# Computed maximum atomic spin moment and lattice parameter a, crystals with the cubic perovskite structure

For 7 crystals with the cubic perovskite structure, the maximum atomic spin moment and lattice parameter a below were calculated with LDA in VASP.

```
crystal  max. spin moment of an atom (μB)  a (Å)
BaMnO3                                2.5   3.86
BiFeO3                                2.3   3.77
RuBiO3                                0.5   3.90
VAlO3                                 2.1   3.55
RbMnF3                                4.4   4.12
RbNiF3                                1.4   3.96
CaMnO3                                2.4   3.68
```

Of these, RbMnF3 has the largest lattice parameter a (4.12 Å) and VAlO3 the smallest lattice parameter a (3.55 Å). Sorting by maximum atomic spin moment does not sort the crystals by lattice parameter a in any clear way.